Table of mean nearest-neighbour distance and electron affinity for films that contain germanium

Below are the mean nearest-neighbour distance and electron affinity of 6 films that contain germanium. All values come from PBEsol calculations run in SIESTA 5.4.2.

| crystal | crystal structure | film | mean nearest-neighbour distance (Å) | electron affinity (eV) |
|---|---|---|---|---|
| GeO2(0001) | P3_221 | 9.5 Å | 1.76 | 4.9 |
| GeSnO4(100) | – | 10 Å, O at the surface | 1.93 | 7.3 |
| GePb2C(11-20) | R3m | 4.1 Å | 2.37 | 3.9 |
| ZnGeAs2(110) | I-42d | 10.2 Å | 2.44 | 4.6 |
| Mg2GeSe3(11-20) | P-3m1 | 7.9 Å | 2.60 | 3.6 |
| GeSb2Te2Se2(10-11) | R-3m | 10.6 Å | 2.75 | 4.5 |

The largest mean nearest-neighbour distance in the table belongs to GeSb2Te2Se2(10-11), at 2.75 Å, and the smallest to GeO2(0001), at 1.76 Å. The electron affinity and the mean nearest-neighbour distance tend to move in opposite directions: a larger electron affinity usually goes with a smaller mean nearest-neighbour distance. GeSnO4(100) departs from this pattern relative to GeO2(0001). Its electron affinity is larger, 7.3 eV against 4.9 eV, while its mean nearest-neighbour distance is larger, 1.93 Å against 1.76 Å.